**Fermi velocity and density of states near the Fermi level for a set of crystals of the WC type**

The values in the table come from PW91 calculations in SIESTA and give the Fermi velocity and density of states near the Fermi level of 8 crystals of the WC type. A relaxation with PBEsol provides the crystal structures used here.

| crystal | mean Fermi velocity (×10⁵ m/s) | DOS within 0.2 eV of the Fermi level (states/eV per atom) |
|---|---|---|
| ZrHf | 3.248 | 0.888 |
| IrMo | 5.868 | 0.769 |
| ZnPt | 7.422 | 0.475 |
| WN | 7.250 | 0.494 |
| SiC | 10.789 | 0.287 |
| HfCr | 3.294 | 0.920 |
| IrRu | 5.593 | 0.871 |
| HfV | 2.409 | 1.322 |

Where the Fermi velocity is higher, the density of states near the Fermi level is mostly lower. An exception is HfCr: its Fermi velocity of 3.294 ×10⁵ m/s is higher than that of ZrHf (3.248 ×10⁵ m/s), while its density of states near the Fermi level of 0.920 states/eV per atom is higher than that of ZrHf (0.888 states/eV per atom). The 3 crystals that contain hafnium have a mean Fermi velocity of 2.984 ×10⁵ m/s, the others a mean of 7.384 ×10⁵ m/s.